Computed shear modulus and Debye temperature of crystals of space group P-4m2

The shear modulus and Debye temperature shown in the table for 9 crystals of space group P-4m2 are not measured but computed, using PBEsol as implemented in the unnamed plane-wave code.

```
crystal	shear modulus (GPa)	elastic Debye temperature (K)
ZrTiCo2P2	99.0	545.49
NbV5Ni2	96.4	509.06
ZrTiCo2As2	92.9	473.31
ZrTiCo2Sb2	82.8	412.03
La2O3	38.9	324.22
ZrTiCo2Bi2	62.5	312.84
Ca2CdSe2F2	29.2	307.00
Cd6SeS5	17.2	211.89
Cd2SeO	13.7	180.11
```

On the whole, the Debye temperature and the shear modulus rise together: where the Debye temperature is higher, the shear modulus is mostly higher too, with some exceptions. A counterexample is provided by La2O3, whose Debye temperature of 324.22 K is higher than the 312.84 K of ZrTiCo2Bi2, while its shear modulus (38.9 GPa) is nevertheless lower than the 62.5 GPa of ZrTiCo2Bi2. The Debye temperature ranges from 180.11 K for Cd2SeO up to 545.49 K for ZrTiCo2P2, so these two crystals mark the lowest and the highest Debye temperature in the table. If we separate out the 3 crystals that contain cadmium, their mean Debye temperature is 233.00 K, while the others average 429.49 K. Along ZrTiCo2P2 545.49 K, ZrTiCo2As2 473.31 K, ZrTiCo2Sb2 412.03 K, ZrTiCo2Bi2 312.84 K, where only one element changes down its group, the Debye temperature decreases from each crystal to the next.